For 9 crystals that contain indium, the Fermi velocity and density of states near the Fermi level were computed with r2SCAN+rVV10 in VASP, and the results appear in the table. All crystal structures had been relaxed beforehand using PBE. The column of mean atomic masses derived from the formulas, not from the calculations.

| crystal | structure | mean atomic mass (u) | mean Fermi velocity (×10⁵ m/s) | DOS within 0.2 eV of the Fermi level (states/eV per atom) |
|---|---|---|---|---|
| Li2LuIn | Heusler | 76 | 4.44 | 0.2 |
| InCuAg | P3m1 | 95 | 11.52 | 0.3 |
| In2SbAs | R-3m | 107 | 7.78 | 0.5 |
| In2SbN | R-3m | 91 | 7.24 | 0.4 |
| InAg3 | Cu3Au type | 110 | 12.78 | 0.3 |
| InNiCu | P3m1 | 79 | 5.96 | 0.5 |
| InBSbAs | R3m | 81 | 9.28 | 0.3 |
| GaInAsN | Pmm2 | 68 | 5.15 | 0.2 |
| In2SbAs | P-4m2 | 107 | 10.30 | 0.4 |

The Fermi velocity ranged from 4.44 ×10⁵ m/s for Li2LuIn to 12.78 ×10⁵ m/s for InAg3. Crystals with a higher mean atomic mass mostly had a higher Fermi velocity as well. One exception was In2SbAs (R-3m) compared with InCuAg. Its mean atomic mass was higher, at 107 u versus 95 u, but its Fermi velocity, at 7.78 ×10⁵ m/s, was lower than the 11.52 ×10⁵ m/s of InCuAg.